We start from a table of 11 crystals of space group P4/mbm. The columns give the densities, which were obtained from MACE-MPA-0 calculations run in MACE 0.3.16. Note the difference in kind here: the mean atomic mass comes from the formula alone, not from the calculations.

```
crystal	mean atomic mass (u)	density (g/cm³)
SrZrO3	45.37	5.22
Sr2ZrHfO6	54.09	6.33
Zr2InNi2	82.93	7.88
Sr2RuSnO6	49.10	6.21
Zr2InCo2	83.03	8.10
La2AlGaO6	47.05	6.72
MnW2B2	88.85	14.10
Sr2TiRuO6	42.02	5.62
SrRuO3	47.34	6.26
Gd2MgGe2	96.81	6.92
AgSbO3	55.53	7.31
```

If we sort by density, MnW2B2 comes out on top with 14.10 g/cm³ and SrZrO3 ends up last with 5.22 g/cm³. In most rows, the density is higher when the mean atomic mass is higher. This is a tendency rather than a strict rule.

A departure from this is found for Sr2RuSnO6 and La2AlGaO6. Although the mean atomic mass of Sr2RuSnO6 is higher (49.10 u versus 47.05 u), its density is lower (6.21 g/cm³ versus 6.72 g/cm³). The reason Sr2RuSnO6 is less dense than La2AlGaO6, despite its heavier atoms, is the volume per atom, 13.1 Å³ for Sr2RuSnO6 against 11.6 Å³ for La2AlGaO6. Here is one more exception to the tendency. Compare Gd2MgGe2 (mean atomic mass: 96.81 u, density: 6.92 g/cm³) with Zr2InNi2 (mean atomic mass: 82.93 u, density: 7.88 g/cm³). Of the two, Gd2MgGe2 has the higher mean atomic mass, but its density is lower. Although its atoms are heavier, Gd2MgGe2 is the less dense of the two, because they take up more room: 23.2 Å³ per atom against 17.5 Å³ for Zr2InNi2.